For 11 crystals that contain barium, the formation energy and mean nearest-neighbour distance given here were computed with MACE-MPA-0, using MACE. Unlike the other columns, the mean atomic mass comes from the formula alone and not from the calculations.

| crystal | structure | formation energy (eV/atom) | mean nearest-neighbour distance (Å) | mean atomic mass (u) |
|---|---|---|---|---|
| BaBe3O4 | P-62c | -2.828 | 1.74 | 29 |
| BaCaSn2O6 | Amm2 | -2.292 | 2.17 | 51 |
| Ba3Nb2SnO9 | P6_3/mmc | -2.713 | 2.20 | 57 |
| Ba2NbSbO6 | Amm2 | -2.549 | 2.17 | 59 |
| Ba3SrTa2O9 | P-3m1 | -3.133 | 2.20 | 67 |
| Ba2Sc3Au3O8 | R32 | -1.966 | 2.15 | 71 |
| Ba3In2S3O3 | Imm2 | -1.735 | 2.45 | 71 |
| BaBiO3 | R-3 | -1.979 | 2.30 | 79 |
| BaCu2Se2 | I4/mmm | -0.862 | 2.71 | 84 |
| BaCu | P6_3/mmc | -0.065 | 2.97 | 100 |
| Ba2ZrTe4 | I4/mmm | -1.361 | 3.02 | 125 |

The mean atomic mass and the mean nearest-neighbour distance move largely in step, and a larger mean nearest-neighbour distance is found mostly among the crystals whose mean atomic mass is higher. Among the crystals that break the pattern are Ba2Sc3Au3O8 and Ba3Nb2SnO9, where a higher mean atomic mass for Ba2Sc3Au3O8 (71 u against 57 u) goes with a smaller mean nearest-neighbour distance (2.15 Å against 2.20 Å). Of the crystals in the table, Ba2ZrTe4 has the largest mean nearest-neighbour distance, at 3.02 Å, and BaBe3O4 has the smallest, at 1.74 Å.